The table below lists the formation energy, volume per atom and density of 7 crystals that contain silver, which I calculated with PBEsol in SIESTA 5.4.2. Unlike the other columns, the mean atomic mass came from the formula alone.

```
crystal       structure  formation energy (eV/atom)  mean atomic mass (u)  volume per atom (Å³)  density (g/cm³)
GaAgSnS4            I-4                     -0.4770                 60.65                23.302             4.32
LiInAg6O4          R-3m                     -0.3165                 69.41                17.859             6.45
AlNi2Cu3AgSn       Pmm2                     -0.0782                 70.20                13.246             8.80
InAgS2            I-42d                     -0.4582                 71.70                24.296             4.90
CuAgBr2           P-4m2                     -0.4232                 82.81                24.670             5.57
CsRbInAgBr6       F-43m                     -1.4905                 92.05                31.948             4.78
Cu5AgSn6            R-3                      0.0106                 94.82                19.062             8.26
```

Crystals with a higher density mostly had a higher formation energy as well. One exception was AlNi2Cu3AgSn: its density was higher than that of Cu5AgSn6 (8.80 g/cm³ against 8.26 g/cm³), yet its formation energy was lower (-0.0782 eV/atom against 0.0106 eV/atom). The density ranged from 4.32 g/cm³ for GaAgSnS4 up to 8.80 g/cm³ for AlNi2Cu3AgSn. Averaged over the 3 crystals that contain copper, the density was 7.54 g/cm³. For the others the mean was 5.11 g/cm³.